# Calculated band gap and electron affinity of films with (11-20) faces that contain arsenic

The table below lists band gap and electron affinity for 7 films with (11-20) faces that contain arsenic, all calculated with SCAN in GPAW. The crystal structures had been relaxed with PBEsol before these calculations.

```
crystal           crystal structure   film  band gap (eV)  electron affinity (eV)
Al2GaAs3(11-20)                P3m1  6.0 Å            0.4                    5.03
GaTlAsP(11-20)                  R3m  6.2 Å            0.5                    4.66
GaBAs2(11-20)                   R3m  7.4 Å            0.8                    4.39
AlGa2As2P(11-20)               P3m1  7.9 Å            1.3                    4.13
Ga2AsP(11-20)                   R3m  3.9 Å            1.9                    3.69
Al2GaAs2P(11-20)               P3m1  4.0 Å            2.2                    3.71
Al2GaAsP2(11-20)               P3m1  3.9 Å            2.3                    3.72
```

- Al2GaAs3(11-20) shows the largest electron affinity in the table (5.03 eV), while Ga2AsP(11-20) shows the smallest (3.69 eV).
- In most cases, a crystal whose electron affinity is larger has a smaller band gap.
- Compared with Ga2AsP(11-20), Al2GaAsP2(11-20) has a larger electron affinity, 3.72 eV against 3.69 eV. Even so, its band gap of 2.3 eV is larger than that of Ga2AsP(11-20), 1.9 eV.